Computed values: outward shift of the neighbours, defect formation energy and maximum shift of a host atom of arsenic vacancies

VASP was used with r2SCAN to calculate the outward shift of the neighbours, defect formation energy and maximum shift of a host atom of 6 arsenic vacancies. The table gives the results.

```
crystal	crystal structure	defect	mean outward shift of neighbours (Å)	defect formation energy (eV)	max. shift of a host atom (Å)
GaIn4As5	R3m	As vacancy (site 4 of 5), cell of 29 atoms	-0.30	2.792	0.5
AlInAs2	R3m	As vacancy (next to 1 Al and 3 In), cell of 27 atoms	-0.24	2.809	0.5
Ga6SbAs5	Cm	As vacancy (site 1 of 5), cell of 23 atoms	-0.12	3.134	0.5
Ga5InAs6	Cm	As vacancy (site 4 of 6), cell of 23 atoms	-0.06	3.529	0.5
Ag3As	P6_3/mmc	As vacancy, cell of 23 atoms	-0.05	0.847	0.1
CaBe2As2	P-3m1	As vacancy, cell of 44 atoms	0.04	4.184	0.3
```

- Crystals with a larger outward shift of the neighbours mostly have a smaller maximum shift of a host atom.
- Check the As vacancy in CaBe2As2 and the As vacancy in Ag3As for yourself. The As vacancy in CaBe2As2 has the larger outward shift of the neighbours (0.04 Å, against -0.05 Å for the As vacancy in Ag3As), yet its maximum shift of a host atom (0.3 Å) is larger than that of the As vacancy in Ag3As (0.1 Å).
- In outward shift of the neighbours, the As vacancy in CaBe2As2 leads the table with 0.04 Å. The As vacancy in GaIn4As5 comes last with -0.30 Å.
- Split the table in two. The 3 crystals that contain indium average -0.20 Å in outward shift of the neighbours. The others average -0.04 Å.

No charged defects are included. The energies are for atom exchange with the pure elements.